The table lists the mean nearest-neighbour distance and surface energy of 10 films that contain antimony, calculated with PET-OMAD-S+D3(BJ) in UPET.

```
crystal            crystal structure    film  mean nearest-neighbour distance (Å)  surface energy (J/m²)
AlGa4Sb5(11-20)                  R3m   4.3 Å                                2.602                    0.7
GaAlSb2(110)                   I-42d   4.3 Å                                2.608                    0.7
Al2SbP(11-20)                    R3m  14.4 Å                                2.413                    0.9
Al4GaSb5(100)                   Imm2   4.4 Å                                2.613                    0.8
Al6SbAs3P2(10-10)               P31m  12.0 Å                                2.387                    1.1
Ga5SbAs4(010)                     Cm   8.2 Å                                2.445                    0.9
In3SbAsP(100)                   Imm2   8.9 Å                                2.603                    0.7
Ga2BSbAs2(11-20)                P3m1   3.9 Å                                2.241                    0.9
IrSbTe(100)                   Pca2_1   9.6 Å                                2.572                    1.7
Sb4Te3Se3(010)                  C2/m   4.1 Å                                2.634                    0.5
```

The surface energy ranges from 0.5 J/m² for Sb4Te3Se3(010) to 1.7 J/m² for IrSbTe(100). A higher surface energy is, for most entries, accompanied by a smaller mean nearest-neighbour distance.

IrSbTe(100) and Ga2BSbAs2(11-20) run counter to this tendency. With 1.7 J/m², IrSbTe(100) has a higher surface energy than Ga2BSbAs2(11-20) with 0.9 J/m², but a larger mean nearest-neighbour distance: 2.572 Å compared with 2.241 Å. Likewise, Al4GaSb5(100) combines a higher surface energy than AlGa4Sb5(11-20) (0.8 J/m² versus 0.7 J/m²) with a larger mean nearest-neighbour distance (2.613 Å versus 2.602 Å).